## Data set: volume per atom, density and formation energy of crystals that contain gallium

The table below collects the volume per atom, density and formation energy for 11 crystals that contain gallium. Every value comes from an r2SCAN+rVV10 calculation carried out in the unnamed code.

```
crystal                volume per atom (Å³)  density (g/cm³)  formation energy (eV/atom)
GaNi5P (P4/mmm)                      11.150            8.386                      -0.456
GaIn2N3 (Cmc2_1)                     13.953            6.771                      -0.303
Al3GaSbN3 (P3m1)                     14.441            4.520                      -1.052
Ga2AsN (Cm)                          16.064            5.902                      -0.374
GaAg6Sn (P-6m2)                      17.570            9.872                       0.016
HfGaP2F (P-6m2)                      18.698            5.846                      -1.126
GaInSeS2 (Cmc2_1)                    23.336            4.663                      -0.820
Ga2TeSe2 (R-3m)                      23.572            5.988                      -0.414
GaSe (P6_3mc)                        24.558            5.027                      -0.677
Ga3InGeTe7 (P3m1)                    28.008            6.373                      -0.216
Sc2GaInGe4Te10 (P3m1)                28.197            6.023                      -0.471
```

The volume per atom ranges from 11.150 Å³ for GaNi5P up to 28.197 Å³ for Sc2GaInGe4Te10. The volumes per atom do not follow the densities in any clear way across this set. Density is the mean atomic mass divided by the volume per atom. With the mass in u and the volume in Å³, multiplying the quotient by 1.6605 gives the density in g/cm³.